### Calculated transverse speed of sound, volume per atom, Poisson's ratio and bulk modulus of crystals of four elements

For 17 crystals of four elements, the table lists transverse speed of sound, volume per atom, Poisson's ratio and bulk modulus. These are calculated values, obtained with SevenNet-0 in SevenNet.

```
crystal     structure  transverse speed of sound (km/s)  volume per atom (Å³)  Poisson's ratio  bulk modulus (GPa)
HfSi2GeO8        Immm                              4.48                  9.66             0.29               253.9
SiGe3N4O2          P1                              3.85                 13.72             0.21                83.8
YAl2InN4         C2/m                              3.74                 11.28             0.32               192.1
YScGa2O6        P-3m1                              3.72                 12.07             0.32               167.0
AlGa3In2N6       P3m1                              3.47                 12.93             0.31               162.3
Hf2TiCN2        P-3m1                              3.44                 11.32             0.32               306.4
Ba3ZrNb2O9       Cmmm                              3.42                 14.69             0.29               154.7
HfTiNb2O8          Pm                              3.28                 12.05             0.35               198.9
MgCdW2O8           P2                              2.53                 12.41             0.34               122.0
Sr2TaBiO6         R-3                              2.51                 15.25             0.34               128.5
Ga6SbAsP4          Cm                              2.47                 22.42             0.32                66.6
Ga2CuPSe2       I-4m2                              2.16                 21.93             0.35                66.8
La3YTe4O4          C2                              2.13                 23.27             0.34                83.0
ScGeSbTe4        Cccm                              1.87                 31.00             0.29                40.5
FeCoNiPt         Pmmm                              1.86                 12.39             0.33               110.4
In4Sb2AsP          Pm                              1.51                 32.19             0.36                38.1
MgHgTeSe          R3m                              1.39                 31.79             0.37                37.8
```

The volume per atom ranges from 9.66 Å³ for HfSi2GeO8 up to 32.19 Å³ for In4Sb2AsP. On the whole, crystals with a larger volume per atom have a lower bulk modulus, though not without exceptions. There are exceptions, such as Ba3ZrNb2O9 compared with FeCoNiPt. The volume per atom is larger for Ba3ZrNb2O9, at 14.69 Å³ rather than 12.39 Å³, and yet the bulk modulus is higher, at 154.7 GPa rather than 110.4 GPa. Comparing Sr2TaBiO6 with SiGe3N4O2 turns up another exception. The volume per atom of Sr2TaBiO6 is larger at 15.25 Å³, against 13.72 Å³ for SiGe3N4O2, whereas its bulk modulus is higher, at 128.5 GPa against 83.8 GPa. Compare YAl2InN4 and Hf2TiCN2: nearly equal in volume per atom (11.28 Å³, 11.32 Å³), yet clearly apart in bulk modulus (192.1 GPa, 306.4 GPa). These results don't show whether each crystal can be made, and a few of them have only ever existed on paper.